**Worked example: mean nearest-neighbour distance and electron affinity of films that contain arsenic**

We start from 16 films that contain arsenic. For each of them the table gives the mean nearest-neighbour distance and electron affinity, calculated at the PBEsol level with VASP 6.6.1.

```
crystal              crystal structure                   film  mean nearest-neighbour distance (Å)  electron affinity (eV)
AgAsO2(001)                         C2                 18.9 Å                                1.898                     2.9
Al5Sb3As2(100)                   I-4m2                  4.2 Å                                2.505                     3.9
GaInAs2(11-20)                    P3m1                  8.3 Å                                2.483                     3.9
In3As2P(100)                     I-4m2                  8.5 Å                                2.576                     4.1
Al3AsPN(010)                      Imm2                  7.4 Å                                2.121                     4.1
Ga4InAs2P3(11-20)                  R3m                  7.9 Å                                2.373                     4.1
Al2Ga2In2As3P3(100)                  –  8 Å, P at the surface                                2.416                     4.2
Ga3AsP2(010)                      Imm2                 11.7 Å                                2.356                     4.3
Al5As3P2(11-20)                    R3m                  7.9 Å                                2.388                     4.4
Al4AsP3(11-20)                     R3m                  7.8 Å                                2.349                     4.5
In3Sb2As(010)                     Imm2                  6.8 Å                                2.719                     4.5
Al4Sb2AsP(010)                      Cm                 10.4 Å                                2.457                     4.6
AlTlAsP(11-20)                    P3m1                  6.2 Å                                2.445                     4.8
Ga3InAs2P2(010)                     Cm                  6.0 Å                                2.388                     4.9
Al3In2As5(11-20)                   R3m                  6.2 Å                                2.483                     4.9
AlGa2AsP2(11-20)                  P3m1                  5.9 Å                                2.357                     5.1
```

Sorting the crystals by electron affinity does not bring any order into the mean nearest-neighbour distance. No crystal in the table exceeds AlGa2AsP2(11-20) in electron affinity (5.1 eV), and none falls below AgAsO2(001) (2.9 eV).